**Mean nearest-neighbour distance and density of crystals of space group P2/c**

In this experiment 15 crystals of space group P2/c were calculated with SevenNet-l3i5 in SevenNet 0.13.0, and their mean nearest-neighbour distance and density are set out below. The mean atomic mass is fixed by the composition and is not an outcome of the calculations.

| crystal | mean atomic mass (u) | mean nearest-neighbour distance (Å) | density (g/cm³) |
|---|---|---|---|
| Mg2SO4 | 20.67 | 1.6510 | 2.2 |
| TiSiO4 | 23.32 | 1.8143 | 3.8 |
| Zn2SO4 | 32.40 | 1.6785 | 3.5 |
| ScNbO4 | 33.64 | 1.9696 | 4.6 |
| AlGaCu2O4 | 35.97 | 1.8980 | 5.5 |
| NbGaO4 | 37.77 | 1.9459 | 5.7 |
| YNbO4 | 40.97 | 1.9961 | 5.4 |
| HfTiO4 | 48.39 | 1.9646 | 6.2 |
| LaNbO4 | 49.30 | 2.0220 | 5.8 |
| ZnWO4 | 52.20 | 1.9190 | 7.5 |
| LuNbO4 | 55.31 | 1.9838 | 7.6 |
| YTaO4 | 55.64 | 1.9929 | 7.3 |
| GaInAg2O4 | 58.03 | 2.0794 | 6.9 |
| NdTaO4 | 64.86 | 2.0111 | 8.0 |
| TaNb2In | 120.40 | 2.7864 | 10.1 |

The highest density belongs to TaNb2In (10.1 g/cm³) and the lowest to Mg2SO4 (2.2 g/cm³). On the whole, the mean atomic mass is higher where the density is higher. An exception is ZnWO4: its density is higher than that of GaInAg2O4 (7.5 g/cm³ against 6.9 g/cm³), yet its mean atomic mass is lower (52.20 u against 58.03 u). Because the atoms of GaInAg2O4 take up more room than those of ZnWO4, at 13.95 Å³ compared with 11.57 Å³, GaInAg2O4 is the less dense of the two in spite of its heavier atoms. A mean density of 8.5 g/cm³ is found for the 3 crystals that contain tantalum, and of 5.4 g/cm³ for the rest. Each step down the group gives a higher value of density: ScNbO4 4.6 g/cm³, YNbO4 5.4 g/cm³, LaNbO4 5.8 g/cm³.